Band gap, elastic constant C11 and bulk modulus across crystals of three elements

Calculations with PBE in VASP supplied the band gap, elastic constant C11 and bulk modulus shown for the 13 crystals of three elements in this table.

```
crystal,band gap (eV),C11 (GPa),bulk modulus (GPa)
Ta6CN2 (P312),0.0,474.07,280
TaNbSe8 (P422),0.0,107.68,48
Ga2InP3 (P6_3mc),0.8,125.95,68
NbNiSi (P4_2/mmc),0.0,228.04,159
TiWC (P3m1),0.0,447.59,241
Mg4Se3S (Pm-3m),1.9,120.45,64
CaMoO3 (cubic perovskite),0.0,354.58,188
AlBiO3 (cubic perovskite),1.5,310.01,189
Tl2WCl6 (Fm-3m),0.0,18.68,14
Ba2TiO4 (I4/mmm),1.8,187.22,101
Ta4GeC3 (P-43m),0.0,243.15,171
HfSiO4 (I4_1/amd),5.3,406.77,218
AlNi2Mo (Heusler),0.0,207.97,197
```

The highest bulk modulus in the set belongs to Ta6CN2 (280 GPa), and the lowest belongs to Tl2WCl6 (14 GPa). Sorting the table by elastic constant C11 shows the bulk modulus changing in the same direction in most cases, if not in all. Among the crystals that break the pattern are CaMoO3 and AlNi2Mo, where a higher elastic constant C11 for CaMoO3 (354.58 GPa against 207.97 GPa) goes with a lower bulk modulus (188 GPa against 197 GPa). Taking only the 3 crystals that contain carbon, the bulk modulus averages 231 GPa, whereas the others average 125 GPa.